Table of lattice parameter b and formation energy for crystals of space group I2_12_12_1 that contain selenium

This entry covers 6 crystals of space group I2_12_12_1 that contain selenium. Their lattice parameter b and formation energy come from HSE06 calculations run in the unnamed code.

```
crystal	b (Å)	formation energy (eV/atom)
Zn2CdSe3	6.962	-0.67
AlAgSeS	5.955	-0.83
LiGaSeS	5.783	-1.10
Zn2HgSe3	7.000	-0.52
ZnCd2Se3	7.265	-0.66
LiInSeS	5.904	-1.04
```

Looking at the lattice parameter b, LiGaSeS is at the low end of the table with 5.783 Å and ZnCd2Se3 at the high end with 7.265 Å. Crystals with a higher formation energy mostly have a larger lattice parameter b as well. Zn2HgSe3 and ZnCd2Se3 go against this: Zn2HgSe3 has a formation energy of -0.52 eV/atom and ZnCd2Se3 one of -0.66 eV/atom, but the lattice parameter b is 7.000 Å for Zn2HgSe3 and 7.265 Å for ZnCd2Se3, so that of Zn2HgSe3 is smaller.